### Calculated elastic constant C11 and density of crystals of three elements

This page collects calculated elastic constant C11 and density for 10 crystals of three elements. The calculations used PBEsol as implemented in VASP 6.6.1.

| crystal | C11 (GPa) | density (g/cm³) |
|---|---|---|
| Sc3TlN (Pm-3m) | 236.8 | 6.793 |
| TiFe2Sn (Heusler) | 361.5 | 8.737 |
| BaAuP (P6_3/mmc) | 133.5 | 8.165 |
| CsNaH2 (R-3m) | 21.1 | 3.079 |
| Y3InN4 (P4/mmm) | 325.9 | 6.518 |
| CsNbO3 (P4mm) | 148.3 | 5.153 |
| BaNaAs (P-6m2) | 60.4 | 4.314 |
| GaAgSe2 (I-42d) | 79.5 | 5.733 |
| YbZn2Sb2 (P-3m1) | 94.0 | 7.480 |
| LiBiBr6 (R-3) | 19.3 | 5.083 |

Sorting by density roughly sorts by elastic constant C11 too: a higher density mostly goes with a higher elastic constant C11. An exception appears with BaAuP, whose density of 8.165 g/cm³ exceeds that of Y3InN4 (6.518 g/cm³). Its elastic constant C11, 133.5 GPa, is nevertheless lower than that of Y3InN4, 325.9 GPa. The elastic constant C11 is highest for TiFe2Sn and lowest for LiBiBr6, with values of 361.5 GPa and 19.3 GPa.